## Table of crystals that contain tantalum with their density and mean nearest-neighbour distance

Here are 13 crystals that contain tantalum with their density and mean nearest-neighbour distance. The values come from PBEsol calculations run in CP2K. The values for mean atomic mass follow from the formula alone and weren't calculated.

| crystal | density (g/cm³) | mean nearest-neighbour distance (Å) | mean atomic mass (u) |
|---|---|---|---|
| ZrTaCo4Si4 (Cmmm) | 8.065 | 2.330 | 62 |
| Ta2Nb2V2C5N (Pm) | 9.128 | 2.082 | 60 |
| TaVN2 (Pmm2) | 11.292 | 2.125 | 65 |
| ZrTaSi4 (P2) | 6.940 | 2.610 | 64 |
| TaNbAs2 (Imm2) | 10.110 | 2.613 | 106 |
| ScTaO4 (Cmc2_1) | 6.437 | 1.947 | 48 |
| LuScTaNbO8 (P2) | 7.243 | 1.952 | 52 |
| Ta2RuCN2 (Pm) | 12.429 | 2.018 | 84 |
| TaNbO4 (P2_1/c) | 8.036 | 2.010 | 56 |
| TaNb3O8 (Pmmm) | 6.952 | 2.012 | 49 |
| Ba3TaNbO8 (R3m) | 6.042 | 2.028 | 63 |
| Ta2CrRuN2 (P4mm) | 13.386 | 2.076 | 90 |
| Ta4Fe4BiSb3 (P-43m) | 11.970 | 2.569 | 127 |

Of all the crystals listed, TaNbAs2 has the largest mean nearest-neighbour distance and ScTaO4 the smallest mean nearest-neighbour distance: 2.613 Å and 1.947 Å, respectively. As a rule, a larger mean nearest-neighbour distance goes along with a higher mean atomic mass in this table, though it doesn't hold for every pair.

ZrTaCo4Si4 doesn't fit that tendency. Its mean nearest-neighbour distance is larger than that of Ta2RuCN2 (2.330 Å against 2.018 Å), yet its mean atomic mass is lower (62 u against 84 u). A further case is ZrTaSi4 versus Ta2CrRuN2: with 2.610 Å against 2.076 Å, ZrTaSi4 has a larger mean nearest-neighbour distance, but with 64 u against 90 u, its mean atomic mass is lower. Ta2RuCN2 and TaNb3O8 are practically tied on mean nearest-neighbour distance (2.018 Å vs. 2.012 Å), while the mean atomic mass differs clearly (84 u vs. 49 u).